For 7 crystals of space group P4/mmm that contain tungsten, the formation energy, volume per atom and density were calculated with PET-MAD-S 1.6 using UPET, and the values are given below.

```json
[
  {"crystal": "PtW", "formation energy (eV/atom)": -0.1979, "volume per atom (Å³)": 15.3, "density (g/cm³)": 20.6},
  {"crystal": "WMo3", "formation energy (eV/atom)": -0.0016, "volume per atom (Å³)": 15.9, "density (g/cm³)": 12.3},
  {"crystal": "NbWCN", "formation energy (eV/atom)": -0.2879, "volume per atom (Å³)": 10.7, "density (g/cm³)": 11.8},
  {"crystal": "Al5CuW2", "formation energy (eV/atom)": -0.1573, "volume per atom (Å³)": 14.5, "density (g/cm³)": 8.1},
  {"crystal": "RbWN2F", "formation energy (eV/atom)": -0.9352, "volume per atom (Å³)": 13.6, "density (g/cm³)": 7.7},
  {"crystal": "RbWAs2F", "formation energy (eV/atom)": -0.5885, "volume per atom (Å³)": 21.4, "density (g/cm³)": 6.8},
  {"crystal": "RbWP2F", "formation energy (eV/atom)": -0.6718, "volume per atom (Å³)": 19.8, "density (g/cm³)": 5.9}
]
```

Where the formation energy is higher, the density is mostly higher too. This tendency is not followed by WMo3 and PtW. Although WMo3 has the higher formation energy (−0.0016 eV/atom, compared with −0.1979 eV/atom for PtW), its density of 12.3 g/cm³ is lower than the 20.6 g/cm³ of PtW.

The 3 crystals that contain fluorine have a mean formation energy of −0.7318 eV/atom. For the others, the mean is −0.1612 eV/atom. The formation energy is seen to rise at every step of the series RbWN2F −0.9352 eV/atom, RbWP2F −0.6718 eV/atom, RbWAs2F −0.5885 eV/atom, in which a single element is replaced by the next one down its group. The lowest formation energy was calculated for RbWN2F and the highest for WMo3, with values of −0.9352 eV/atom and −0.0016 eV/atom respectively.